We calculated the density and mean nearest-neighbour distance of 14 crystals that contain vanadium with rSCAN, using VASP 6.6.1. The values are collected below.

```
crystal	density (g/cm³)	mean nearest-neighbour distance (Å)
Ta3VN4O4 (Cm)	7.615	1.892
VInO4 (Cmmm)	5.664	1.904
TaVB4 (Immm)	8.928	1.955
Li2NbVO6 (Fm-3m)	3.750	2.036
Na2NbVO6 (Fm-3m)	4.168	2.046
K2NbVO6 (Fm-3m)	4.427	2.079
Rb2NbVO6 (Fm-3m)	5.490	2.108
Ta2Nb3VN6 (P3m1)	10.261	2.193
Zr2Hf2VN5 (R-3m)	9.825	2.215
HfV3Si8 (Amm2)	5.575	2.459
V3Mo (Fm-3m)	7.482	2.617
VAl3 (I4/mmm)	3.802	2.644
VMo (CsCl type)	8.547	2.647
VMo3 (Fm-3m)	9.387	2.690
```

At the two ends of the density range are Ta2Nb3VN6, with 10.261 g/cm³, and Li2NbVO6, with 3.750 g/cm³. We see no clear link between the mean nearest-neighbour distance and the density among these crystals.

Averaged over the 3 crystals that contain nitrogen, the density is 9.234 g/cm³. For the rest it is 6.111 g/cm³. VAl3 and VMo are almost equal in mean nearest-neighbour distance, 2.644 Å and 2.647 Å, while the density is 3.802 g/cm³ for VAl3 and 8.547 g/cm³ for VMo. Going down the group, the density rises at each step: Li2NbVO6 3.750 g/cm³, Na2NbVO6 4.168 g/cm³, K2NbVO6 4.427 g/cm³, Rb2NbVO6 5.490 g/cm³.